Band gaps of crystals of space group Pm that contain sulfur

The table lists the band gaps of 8 crystals of space group Pm that contain sulfur, calculated with PBEsol in GPAW. Mean atomic mass is set by the formula alone and is not a calculated quantity.

```json
[
  {"crystal": "Na2H2SO", "mean atomic mass (u)": 16.0, "band gap (eV)": 2.903},
  {"crystal": "Mg4Se3S", "mean atomic mass (u)": 45.8, "band gap (eV)": 2.674},
  {"crystal": "Al4TeSeS2", "mean atomic mass (u)": 47.3, "band gap (eV)": 1.547},
  {"crystal": "Cu4BiAsP2S4", "mean atomic mass (u)": 60.7, "band gap (eV)": 0.000},
  {"crystal": "Ga4TeSeS2", "mean atomic mass (u)": 68.7, "band gap (eV)": 1.149},
  {"crystal": "MgZn4Hg3S8", "mean atomic mass (u)": 71.5, "band gap (eV)": 0.718},
  {"crystal": "In4TeSeS2", "mean atomic mass (u)": 91.2, "band gap (eV)": 0.473},
  {"crystal": "Cd2Hg2Se3S", "mean atomic mass (u)": 111.9, "band gap (eV)": 0.000}
]
```

On the whole, entries whose band gap is larger show a lower mean atomic mass. MgZn4Hg3S8 runs against this trend: its band gap is larger than that of Cu4BiAsP2S4 (0.718 eV against 0.000 eV), yet its mean atomic mass, at 71.5 u, is higher than the 60.7 u of Cu4BiAsP2S4. The series Al4TeSeS2 1.547 eV, Ga4TeSeS2 1.149 eV, In4TeSeS2 0.473 eV shows the band gap going down at each step down the group.